## Computed minimum direct gaps for a set of crystals that contain tellurium

The minimum direct gaps in this table belong to 20 crystals that contain tellurium and result from calculations with HSEsol in VASP. All calculations use geometries relaxed beforehand with PBE. Note the difference in origin: the calculations give the other values, while the formula gives the mean atomic mass.

| crystal | structure | mean atomic mass (u) | minimum direct gap (eV) |
|---|---|---|---|
| NaTeH6O6F | R3 | 18 | 5.35 |
| Li2GeTeO6 | R3 | 31 | 3.18 |
| ZnTeO4 | Pnma | 43 | 2.67 |
| BeTe | wurtzite | 68 | 3.45 |
| K4PbTeC | R3m | 72 | 1.89 |
| Zn2Cd2TeS3 | P3m1 | 72 | 0.37 |
| LiGaTe2 | I-42d | 83 | 2.29 |
| MgMn2Te3 | P-3m1 | 86 | 2.10 |
| Y2Te2S | P-6m2 | 93 | 2.24 |
| LiInTe2 | I-42d | 94 | 2.02 |
| ZnTe | zinc blende | 96 | 1.88 |
| GeTe | R3m | 100 | 1.06 |
| GeTe | rock salt | 100 | 0.59 |
| MgCd4Te5 | Imm2 | 111 | 1.58 |
| Cd4Te3Se | P3m1 | 114 | 1.00 |
| Cd4HgTe5 | Imm2 | 129 | 0.90 |
| CdHgTeSe | R3m | 130 | 0.16 |
| HgZnTe2 | P3m1 | 130 | 0.51 |
| HgZnTe2 | P6_3mc | 130 | 0.56 |
| CdPbTeSe | R3m | 132 | 1.24 |

You can see a tendency for the mean atomic mass to be lower where the minimum direct gap is larger. The tendency breaks for MgCd4Te5 and Zn2Cd2TeS3. With 1.58 eV against 0.37 eV, the minimum direct gap of MgCd4Te5 is larger, yet its mean atomic mass (111 u) is higher than that of Zn2Cd2TeS3 (72 u).